### Computed band gap and volume per atom across crystals that contain nitrogen

For 8 crystals that contain nitrogen, the band gap and volume per atom were calculated with PBE using the unnamed code, and the table gives the results.

```json
[
  {"crystal": "Si3N4 (P6_3/m)", "band gap (eV)": 4.2, "volume per atom (Å³)": 10.6},
  {"crystal": "Sc5Al11N16 (Cm)", "band gap (eV)": 3.4, "volume per atom (Å³)": 11.8},
  {"crystal": "YAl7N8 (Fmm2)", "band gap (eV)": 2.5, "volume per atom (Å³)": 10.9},
  {"crystal": "ScB2N3 (P-62m)", "band gap (eV)": 1.5, "volume per atom (Å³)": 9.3},
  {"crystal": "SrRuN2 (P4/mmm)", "band gap (eV)": 0.0, "volume per atom (Å³)": 14.9},
  {"crystal": "Mg5SiN2 (R-3m)", "band gap (eV)": 0.0, "volume per atom (Å³)": 18.1},
  {"crystal": "Ta5N (P4/nmm)", "band gap (eV)": 0.0, "volume per atom (Å³)": 15.8},
  {"crystal": "LaN (rock salt)", "band gap (eV)": 0.0, "volume per atom (Å³)": 18.7}
]
```

As the volume per atom increases, the band gap mostly decreases. Compare Sc5Al11N16 with ScB2N3: the volume per atom is 11.8 Å³ against 9.3 Å³, while the band gap is 3.4 eV against 1.5 eV, so Sc5Al11N16 has the larger band gap despite the larger volume per atom.